Calculations with PET-OMAD-S, run in UPET, supply the formation energy, volume per atom and density of the 11 crystals that contain selenium in the table. We derive the mean atomic mass from the formula rather than from the calculations.

```
crystal,structure,formation energy (eV/atom),volume per atom (Å³),density (g/cm³),mean atomic mass (u)
KSeCN,Pbcm,-0.2946,22.124,2.704,36.0
Na6AsPSe4S4,P1,-0.7686,22.625,3.156,43.0
SrMg3Se4,Pm-3m,-1.3402,23.203,4.262,59.6
Mg3CdHgSe4S,Pm,-0.9012,26.313,4.631,73.4
LiIn2CuSe4,I-4,-0.6182,24.830,5.149,77.0
Zn5Te4Se,R3m,-0.4418,26.868,5.663,91.6
CuSe2,Pnnm,-0.1144,18.808,6.518,73.8
BeCd5Se6,P-3m1,-0.4097,20.986,6.890,87.1
Zn2Hg4Te3Se2S,Pm,-0.2601,28.683,7.265,125.5
CdHg3Te2Se2,Pm,-0.2324,31.548,7.417,140.9
AuBiSe2,P3m1,0.0096,29.717,7.877,141.0
```

Crystals with a higher density tend to have a higher mean atomic mass as well. Compare CuSe2 with LiIn2CuSe4: the density of CuSe2, 6.518 g/cm³, exceeds that of LiIn2CuSe4, 5.149 g/cm³, yet the mean atomic mass of CuSe2, 73.8 u, is lower than the 77.0 u of LiIn2CuSe4. The lower density of LiIn2CuSe4 compared with CuSe2 comes from a larger volume per atom: 24.830 Å³, against 18.808 Å³. This outweighs the heavier atoms of LiIn2CuSe4. KSeCN has the lowest density of the set and AuBiSe2 the highest, with 2.704 g/cm³ and 7.877 g/cm³. The 3 crystals that contain tellurium have a mean density of 6.782 g/cm³, the others one of 5.148 g/cm³.